Calculated values of the Fermi velocity, volume per atom and density for 15 crystals of two elements are collected in the table. The calculations used PBEsol in GPAW. One column is not a calculated result: the mean atomic mass, which is fixed by the formula.

\begin{tabular}{lrrrrr}
\hline
crystal & structure & mean Fermi velocity (×10⁵ m/s) & volume per atom (Å³) & density (g/cm³) & mean atomic mass (u) \\
\hline
HfTa & R-3m & 5.01 & 19.738 & 15.120 & 179.7 \\
Ru2W & I4/mmm & 2.40 & 14.575 & 14.659 & 128.7 \\
TaAg & P4/nmm & 4.11 & 17.258 & 13.895 & 144.4 \\
ZrOs & CsCl type & 9.39 & 17.048 & 13.707 & 140.7 \\
NiPd & R-3m & 2.96 & 12.747 & 10.755 & 82.6 \\
HgSe & rock salt & 6.78 & 22.900 & 10.136 & 139.8 \\
TaAs & P6\_3/mmc & 4.86 & 21.271 & 9.987 & 127.9 \\
InPd & P3m1 & 5.92 & 18.720 & 9.812 & 110.6 \\
CoCu3 & Cu3Au type & 2.27 & 11.203 & 9.248 & 62.4 \\
Zr3Hf & P-6m2 & 3.06 & 22.222 & 8.447 & 113.0 \\
PdSi & CsCl type & 9.27 & 13.863 & 8.056 & 67.3 \\
MnZn3 & Cu3Au type & 4.76 & 12.966 & 8.039 & 62.8 \\
LaNi2 & P6/mmm & 2.18 & 18.471 & 7.680 & 85.4 \\
AlCu3 & Cu3Au type & 10.60 & 12.108 & 7.461 & 54.4 \\
AlAg & Cmmm & 10.49 & 16.552 & 6.764 & 67.4 \\
\hline
\end{tabular}

For the volume per atom, the extremes are HgSe at 22.900 Å³ and CoCu3 at 11.203 Å³. On the whole, the mean atomic mass is higher where the volume per atom is larger. Compare Zr3Hf with TaAg. The volume per atom of Zr3Hf is larger (22.222 Å³ against 17.258 Å³), while its mean atomic mass is lower (113.0 u against 144.4 u). Grouping the crystals helps here: the 3 that contain tantalum have a mean volume per atom of 19.422 Å³, the rest a mean of 16.115 Å³.